Computed longitudinal speed of sound, Debye temperature and formation energy of crystals that contain oxygen

Below are 7 crystals that contain oxygen. Their longitudinal speed of sound, Debye temperature and formation energy come from MACE-MPA-0+D3(BJ) calculations carried out in MACE 0.3.16.

| crystal | longitudinal speed of sound (km/s) | elastic Debye temperature (K) | formation energy (eV/atom) |
|---|---|---|---|
| Ba2TiSiO6 (Fm-3m) | 7.576 | 643 | -3.083 |
| NaLiTaNbO6 (R3) | 5.858 | 494 | -2.757 |
| Mg3ZnSi2Sn2O12 (R3) | 7.205 | 595 | -2.470 |
| Sc2AlAg3O6 (C2/m) | 6.071 | 439 | -2.313 |
| MgZnIn4O8 (F-43m) | 5.814 | 423 | -1.911 |
| ZnO (rock salt) | 6.573 | 511 | -1.484 |
| LiCu7O4 (P2/m) | 4.782 | 188 | -0.594 |

Crystals with a higher formation energy mostly have a lower Debye temperature. For ZnO and Sc2AlAg3O6, the formation energy is -1.484 eV/atom and -2.313 eV/atom, and the Debye temperature is 511 K and 439 K. Here the crystal with the higher formation energy has the higher Debye temperature, against the tendency. LiCu7O4 has the highest formation energy in the table, -0.594 eV/atom, and Ba2TiSiO6 the lowest, -3.083 eV/atom.